Calculated mean nearest-neighbour distance and surface energy of films with (100) faces

Calculations with PET-OMat-S, run in UPET, supplied the mean nearest-neighbour distance and surface energy of the 18 films with (100) faces collected in the table below.

| crystal | crystal structure | film | mean nearest-neighbour distance (Å) | surface energy (J/m²) |
|---|---|---|---|---|
| La2Sb(100) | I4/mmm | 7.0 Å | 3.283 | 0.669 |
| Pb6SeS5(100) | C2/m | 6.3 Å | 2.931 | 0.587 |
| HfTi3(100) | Imm2 | 9.0 Å | 2.829 | 1.763 |
| TiNb(100) | Cmmm | 8.1 Å | 2.749 | 1.744 |
| BaLi2Ga2(100) | I4/mmm | 7.4 Å | 2.725 | 0.526 |
| NaAlGe(100) | P4/nmm | 4.2 Å | 2.677 | 0.513 |
| IrMo(100) | Pmma | 11.1 Å | 2.664 | 2.349 |
| Ni3Sb(100) | Pmmn | 4.2 Å | 2.523 | 1.157 |
| GaAlAs2(100) | Pmn2_1 | 8.1 Å | 2.454 | 0.560 |
| LiMnAs(100) | P4/nmm | 3.8 Å | 2.429 | 0.710 |
| Cu3SbSe4(100) | I-42m | 8.4 Å | 2.408 | 0.505 |
| ScCo2Si2(100) | I4/mmm | 7.5 Å | 2.354 | 2.251 |
| NiPtSiGe(100) | Pmn2_1 | 5.4 Å | 2.348 | 1.307 |
| Cu3Se2(100) | P-42_1m | 6.2 Å | 2.337 | 1.000 |
| Ta5MoC6(100) | C2/m | 9.4 Å | 2.164 | 2.733 |
| Nb2CN(100) | Imm2 | 6.0 Å | 2.111 | 2.631 |
| Ge3C(100) | P-4m2 | 5.4 Å | 2.085 | 0.799 |
| NbVO4(100) | I-4m2 | 3.9 Å | 1.930 | 0.560 |

Of all the crystals listed, La2Sb(100) has the largest mean nearest-neighbour distance, namely 3.283 Å, and NbVO4(100) the smallest, namely 1.930 Å. Comparing the mean nearest-neighbour distance with the surface energy reveals no obvious pattern among these crystals.